## Crystals of two elements: calculated minimum optical phonon frequency and minimum direct gap

The table lists the minimum optical phonon frequency and minimum direct gap of 13 crystals of two elements, as calculated at the PBE+D3(BJ) level with VASP.

| crystal | min. optical phonon at Γ (cm⁻¹) | minimum direct gap (eV) |
|---|---|---|
| MnS2 (P-1) | 174.1 | 0.310 |
| CuBr (P4/nmm) | 60.3 | 0.933 |
| PtS2 (P6_3mc) | 31.6 | 0.960 |
| ZrS3 (P2_1/m) | 79.0 | 1.173 |
| Sb2S3 (Pnma) | 25.6 | 1.203 |
| MoSe2 (P6_3/mmc) | 30.2 | 1.458 |
| TiCl4 (P2/c) | 46.3 | 2.425 |
| CdBr2 (P6_3mc) | 15.1 | 2.790 |
| Ta2O5 (P2_1/m) | 73.3 | 3.178 |
| BaO (P4/nmm) | 115.9 | 3.582 |
| HC (P-3m1) | 1124.3 | 3.752 |
| NbF5 (I4/m) | -122.5 | 4.464 |
| SiO2 (rutile) | 217.2 | 5.277 |

The minimum optical phonon frequency and the minimum direct gap appear to be unrelated within this set. Of all entries, HC has the highest minimum optical phonon frequency and NbF5 the lowest, with 1124.3 cm⁻¹ and -122.5 cm⁻¹ respectively. Negative entries in the phonon frequency table denote imaginary frequencies. Their presence indicates that the structure is unstable in the form considered.